I ran PBEsol calculations in the unnamed plane-wave code for 9 point defects in crystals that contain silicon. The table gives their substitution energy and density of states near the Fermi level.

```
crystal,crystal structure,defect,substitution energy (eV),DOS within 0.4 eV of the Fermi level (states/eV per atom)
TiSi2,P6_222,"Nb-doped, cell of 27 atoms",-0.098,0.39
Sc5Si3,P6_3/mcm,"Ti-doped, cell of 48 atoms",0.186,0.72
ThLaPt4Si4,Cmmm,"Ga-doped, cell of 30 atoms",0.389,0.55
WMoSi2Ge2,Amm2,"Mn-doped, cell of 36 atoms",0.472,0.22
VSiC2,P3m1,"P-doped, cell of 48 atoms",0.506,0.37
Ta5Si3,I4/mcm,"Al-doped, cell of 32 atoms",0.832,0.34
Ni3Si,Cu3Au type,"Sb-doped, cell of 32 atoms",1.666,0.58
WSi2,I4/mmm,"Er-doped, cell of 27 atoms",1.924,0.38
CoSi2,fluorite,"Na-doped, cell of 24 atoms",3.521,0.43
```

The highest substitution energy belongs to Na-doped CoSi2, with 3.521 eV. The lowest belongs to Nb-doped TiSi2, with -0.098 eV. In this set, the substitution energy doesn't follow the density of states near the Fermi level in any clear direction.

These are neutral defects. The energies are given for atoms exchanged with the pure elements.